Computed mean nearest-neighbour distance and surface energy for films that contain cadmium

For 7 films that contain cadmium, the table gives the mean nearest-neighbour distance and surface energy as obtained from bond-order calculations carried out with LAMMPS 22 Jul 2025.

```
crystal,crystal structure,film,mean nearest-neighbour distance (Å),surface energy (J/m²)
CdSe(110),zinc blende,6.5 Å,2.6063,0.75
ZnCdTe2(010),Cm,11.1 Å,2.6559,0.65
Cd2TeSe(100),Pmn2_1,8.9 Å,2.6520,0.64
Cd3Te2Se(010),Imm2,13.5 Å,2.6827,0.59
ZnCd2Te3(010),Imm2,6.7 Å,2.6768,0.59
ZnCd4Te5(11-20),R3m,9.1 Å,2.7374,0.58
CdTe(110),zinc blende,11.5 Å,2.8012,0.57
```

The surface energy ranges from 0.57 J/m² for CdTe(110) to 0.75 J/m² for CdSe(110). Crystals with a higher surface energy tend to have a smaller mean nearest-neighbour distance, although the trend is not without exceptions. ZnCdTe2(010) and Cd2TeSe(100) go against this trend. ZnCdTe2(010) has the higher surface energy of the two (0.65 J/m² against 0.64 J/m²), yet its mean nearest-neighbour distance, 2.6559 Å, is larger than that of Cd2TeSe(100), 2.6520 Å. Averaged over the 3 crystals that contain selenium, the surface energy is 0.66 J/m². For the remaining crystals the mean is 0.60 J/m².